Calculations with PBE, carried out in GPAW, provide the band gap, density and mean nearest-neighbour distance of the 9 crystals that contain sulfur listed below. With PBE, volumes generally come out slightly too large, which makes the densities slightly too low.

```
crystal    structure  band gap (eV)  density (g/cm³)  mean nearest-neighbour distance (Å)
ScAgS2           R3m           1.24            4.270                                 2.52
ScInS3      P6_3/mmc           0.97            3.615                                 2.55
MnS             R-3m           0.70            4.277                                 2.57
Cd2HgS3         Imm2           0.51            5.490                                 2.57
Ge4SeS3           Pm           0.30            4.489                                 2.55
TaNbVMoS8       Pmmm           0.00            4.829                                 2.39
Hg2TeS           R3m           0.00            7.321                                 2.67
YSnSbS4        I-4m2           0.00            4.342                                 2.74
TaS          WC type           0.00           11.398                                 2.52
```

As a rule, though not without exceptions, the crystals with the higher density are those with the smaller band gap. One exception is Cd2HgS3, compared with YSnSbS4. Although the density of Cd2HgS3 is higher (5.490 g/cm³ against 4.342 g/cm³), its band gap (0.51 eV) is larger than that of YSnSbS4 (0.00 eV). A close match in density does not imply a close match in band gap. The density of ScAgS2 is 4.270 g/cm³ and that of MnS is 4.277 g/cm³, while the corresponding band gaps are 1.24 eV and 0.70 eV.